With HSEsol in the unnamed code, the band gaps were calculated for 8 crystals that contain lithium. The results are listed in the table. A separate method, PBE, was used earlier to relax the structures. Unlike the other columns, the mean atomic mass is taken from the formula. No calculation is needed for it.

\begin{tabular}{lrrr}
\hline
crystal & structure & mean atomic mass (u) & band gap (eV) \\
\hline
Li7TaO6 & R3 & 23.25 & 6.0 \\
Li2NbVO6 & R-3 & 25.37 & 2.4 \\
LiAgO & I4/mmm & 43.60 & 2.3 \\
Li4AgAuF10 & Amm2 & 32.66 & 1.9 \\
Rb2LiAu3 & P-3m1 & 128.13 & 0.3 \\
LiCl & rock salt & 21.20 & 7.5 \\
CsCaLiF4 & P4/mmm & 36.56 & 6.3 \\
LiGaInCuO4 & P3m1 & 39.88 & 1.4 \\
\hline
\end{tabular}

Of all entries, the band gap of LiCl is largest (7.5 eV). That of Rb2LiAu3 is smallest (0.3 eV). On the whole, the mean atomic mass is lower in crystals whose band gap is larger. The trend is not without exceptions. One exception is CsCaLiF4 compared with Li2NbVO6: CsCaLiF4 has the larger band gap of the two (6.3 eV against 2.4 eV), yet its mean atomic mass is higher (36.56 u against 25.37 u).